# Table of Fermi velocity and density of states near the Fermi level for crystals that contain aluminium

For 10 crystals that contain aluminium, the table gives the Fermi velocity and density of states near the Fermi level as calculated in VASP 6.6.1 at the r2SCAN+rVV10 level. Before the calculations, each structure was relaxed using PBEsol. Mean atomic masses need no calculation of the kind above. They are read off the chemical formula.

```
crystal                mean Fermi velocity (×10⁵ m/s)  DOS within 0.2 eV of the Fermi level (states/eV per atom)  mean atomic mass (u)
Al3Ag (Cmmm)                                    11.94                                                      0.335                  47.2
AlCuPt (half-Heusler)                            9.37                                                      0.386                  95.2
AlCu (CsCl type)                                 9.11                                                      0.294                  45.3
MnAlAgPt (F-43m)                                 8.57                                                      0.354                  96.2
AlNiCuMo (P4mm)                                  4.76                                                      0.489                  61.3
AlPt3 (Cu3Au type)                               4.02                                                      0.633                 153.1
AlFe3 (Fm-3m)                                    3.14                                                      0.904                  48.6
TiAlCoCu (P4mm)                                  3.09                                                      0.642                  49.3
AlNiCuRu (P4mm)                                  3.08                                                      0.922                  62.6
MnAlFe2 (Heusler)                                1.88                                                      1.110                  48.4
```

The Fermi velocity ranges from 1.88 ×10⁵ m/s for MnAlFe2 to 11.94 ×10⁵ m/s for Al3Ag. Crystals with a higher Fermi velocity mostly have a lower density of states near the Fermi level. Al3Ag and AlCu run counter to this tendency. The Fermi velocity of Al3Ag (11.94 ×10⁵ m/s) exceeds that of AlCu (9.11 ×10⁵ m/s), whereas the density of states near the Fermi level of Al3Ag (0.335 states/eV per atom) is higher than that of AlCu (0.294 states/eV per atom).